## Results for films with (11-20) faces that contain fluorine: band gap, ionisation energy and mean nearest-neighbour distance

The table below lists the band gap, ionisation energy and mean nearest-neighbour distance of 6 films with (11-20) faces that contain fluorine, calculated with WC in SIESTA 5.4.2.

```
crystal          crystal structure                    film  band gap (eV)  ionisation energy (eV)  mean nearest-neighbour distance (Å)
LuF3(11-20)                  P-3m1                   7.7 Å          6.612                   8.344                                2.138
CsBiF6(11-20)                    –   8 Å, F at the surface          2.602                   9.300                                2.173
CsBiClF5(11-20)                  –  8 Å, Cl at the surface          1.755                   8.104                                2.230
CsBiBrF5(11-20)                  –  8 Å, Br at the surface          1.323                   7.378                                2.253
LaOF(11-20)                   R-3m                   8.0 Å          4.278                   4.648                                2.362
CaHgI2F2(11-20)               R-3m                   7.8 Å          2.186                   6.037                                2.449
```

At the top of the range for ionisation energy was CsBiF6(11-20) with 9.300 eV. At the bottom was LaOF(11-20) with 4.648 eV. Crystals with a higher ionisation energy mostly had a smaller mean nearest-neighbour distance, though not in every case. Comparing CsBiF6(11-20) with LuF3(11-20) gave an exception. CsBiF6(11-20) had a higher ionisation energy, 9.300 eV against 8.344 eV, and still a mean nearest-neighbour distance that was larger, 2.173 Å against 2.138 Å. We split the table into the 3 crystals that contain caesium and the rest. Their mean ionisation energies were 8.261 eV and 6.343 eV.